# Density, volume per atom and maximum zone-centre phonon frequency without LO shift of crystals with the half-Heusler structure

The table below covers 7 crystals with the half-Heusler structure and gives the density, volume per atom and maximum zone-centre phonon frequency without LO shift of each. SevenNet-l3i5 calculations in SevenNet supply every value.

\begin{tabular}{lrrr}
\hline
crystal & density (g/cm³) & volume per atom (Å³) & max. phonon at Γ, no LO shift (cm⁻¹) \\
\hline
MnCoSe & 7.184 & 14.9 & 199.67 \\
AlGaCu & 5.457 & 16.3 & 231.57 \\
TiAlCo & 4.396 & 16.8 & 345.06 \\
MnNiSb & 7.639 & 17.1 & 206.17 \\
MnPdSb & 7.714 & 20.3 & 143.27 \\
HfCoBi & 11.372 & 21.7 & 160.62 \\
YNiBi & 8.640 & 22.8 & 167.55 \\
\hline
\end{tabular}

The volume per atom and the density tend to rise together: a larger volume per atom usually comes with a higher density. The tendency does not hold for TiAlCo and MnCoSe. Although TiAlCo has a larger volume per atom (16.8 Å³, against 14.9 Å³ for MnCoSe), its density of 4.396 g/cm³ is lower than the 7.184 g/cm³ of MnCoSe.

Density in g/cm³ is 1.6605 times the mean atomic mass in u, divided by the volume per atom in Å³. The volume per atom hardly separates TiAlCo (16.8 Å³) from MnNiSb (17.1 Å³), yet their densities differ clearly, at 4.396 g/cm³ and 7.639 g/cm³. YNiBi has the largest volume per atom in the table, at 22.8 Å³, and MnCoSe has the smallest, at 14.9 Å³.